# Crystals that contain oxygen: longitudinal speed of sound, Debye temperature and shear modulus

Calculated values of the longitudinal speed of sound, Debye temperature and shear modulus for 6 crystals that contain oxygen are collected in the table. The calculations used SevenNet-l3i5+D3(BJ) in SevenNet.

```
crystal,structure,longitudinal speed of sound (km/s),elastic Debye temperature (K),shear modulus (GPa)
ScGa2InO6,P-3m1,6.97,536,75.5
Ba3HfSn2O9,P-3m1,6.15,488,96.5
Rb2TaNbO6,I4mm,4.33,308,30.1
Cs2CdS2O6,R-3m,3.46,241,16.3
Na2PbO2,P2_12_12_1,2.85,226,17.6
P2O3,Fd-3m,2.49,181,4.2
```

Of all the crystals listed, Ba3HfSn2O9 has the highest shear modulus (96.5 GPa) and P2O3 the lowest (4.2 GPa). On the whole, the longitudinal speed of sound is higher where the shear modulus is higher. Compare Ba3HfSn2O9 with ScGa2InO6. The shear modulus of Ba3HfSn2O9 is higher (96.5 GPa against 75.5 GPa), while its longitudinal speed of sound is lower (6.15 km/s against 6.97 km/s).